For 7 sheets that contain tellurium, the effective hole mass and minimum direct gap given below were calculated with HSE06+D3 using VASP 6.6.1.

| crystal | form | hole mass (mₑ) | minimum direct gap (eV) |
|---|---|---|---|
| In2TeSe | single layer | 0.238 | 1.927 |
| YSiTe3 | 2 layers | 0.250 | 1.758 |
| InGeTe3 | single layer | 0.267 | 1.662 |
| InSiTe3 | 3 layers | 0.301 | 1.241 |
| As2Te2S | single layer | 0.356 | 1.466 |
| SiBiTe3 | 3 layers | 0.732 | 1.579 |
| Bi2Te3 | 3 layers | 4.166 | 0.904 |

The largest minimum direct gap belongs to In2TeSe, at 1.927 eV. The smallest belongs to Bi2Te3, at 0.904 eV. A larger minimum direct gap tends to go with a smaller effective hole mass in this table. For SiBiTe3 and InSiTe3, the minimum direct gap is 1.579 eV and 1.241 eV, and the effective hole mass is 0.732 mₑ and 0.301 mₑ. Here the crystal with the larger minimum direct gap has the larger effective hole mass, against the tendency.